For 20 crystals that contain zinc, the densities were calculated with PBEsol, using VASP, and are collected in the following table. The mean atomic mass in the table was not calculated but follows from the formula of each crystal.

<table>
<tr><th>crystal</th><th>structure</th><th>mean atomic mass (u)</th><th>density (g/cm³)</th></tr>
<tr><td>LaZnPt2</td><td>P6_3/mmc</td><td>149</td><td>13.4</td></tr>
<tr><td>ZnHg2PbTe4</td><td>Amm2</td><td>148</td><td>6.9</td></tr>
<tr><td>ZnPb2Te3</td><td>P-3m1</td><td>144</td><td>8.1</td></tr>
<tr><td>Zn2HgPb</td><td>F-43m</td><td>135</td><td>10.4</td></tr>
<tr><td>ZnCd3Te4</td><td>Cm</td><td>114</td><td>5.8</td></tr>
<tr><td>Zn2BeHgTe4</td><td>C2</td><td>106</td><td>6.3</td></tr>
<tr><td>MgZnCd2Te4</td><td>Pm</td><td>103</td><td>5.3</td></tr>
<tr><td>Zn5CdTe5S</td><td>P3m1</td><td>92</td><td>5.6</td></tr>
<tr><td>CaZn2BiP</td><td>Pmmm</td><td>82</td><td>6.0</td></tr>
<tr><td>ZnCdAsCl</td><td>R3m</td><td>72</td><td>4.7</td></tr>
<tr><td>ZnSnS2</td><td>Pmmm</td><td>62</td><td>5.2</td></tr>
<tr><td>ZnFe</td><td>CsCl type</td><td>61</td><td>8.5</td></tr>
<tr><td>Mn2ZnCu</td><td>P4/mmm</td><td>60</td><td>7.9</td></tr>
<tr><td>Zn5Se2S3</td><td>I-4m2</td><td>58</td><td>4.7</td></tr>
<tr><td>Cu2ZnSnS4</td><td>I-4</td><td>55</td><td>4.7</td></tr>
<tr><td>Na6ZnSn2</td><td>C2/m</td><td>49</td><td>3.0</td></tr>
<tr><td>Zn3Al3AsP2S3</td><td>Cm</td><td>43</td><td>3.5</td></tr>
<tr><td>ZnCdF4</td><td>Cmmm</td><td>42</td><td>5.2</td></tr>
<tr><td>V2ZnCdO7</td><td>C2/m</td><td>36</td><td>4.6</td></tr>
<tr><td>MgZn2CuO4</td><td>P3m1</td><td>35</td><td>5.0</td></tr>
</table>

- The density ranges from 3.0 g/cm³ for Na6ZnSn2 to 13.4 g/cm³ for LaZnPt2.
- The mean atomic mass and the density broadly rise together: the crystals with a higher mean atomic mass mostly have a higher density.
- An exception is seen with ZnCd3Te4 and ZnFe: ZnCd3Te4 has the higher mean atomic mass (114 u against 61 u), yet its density (5.8 g/cm³) is lower than that of ZnFe (8.5 g/cm³).
- For ZnCd3Te4 a volume per atom of 32.591 Å³ is found, compared with 11.899 Å³ for ZnFe. Density being the mean atomic mass over the volume per atom, this larger volume accounts for ZnCd3Te4 being less dense than ZnFe despite its heavier atoms.
- A clear difference in density (13.4 g/cm³ against 6.9 g/cm³) is found between LaZnPt2 and ZnHg2PbTe4, even though their mean atomic masses (149 u and 148 u) are close.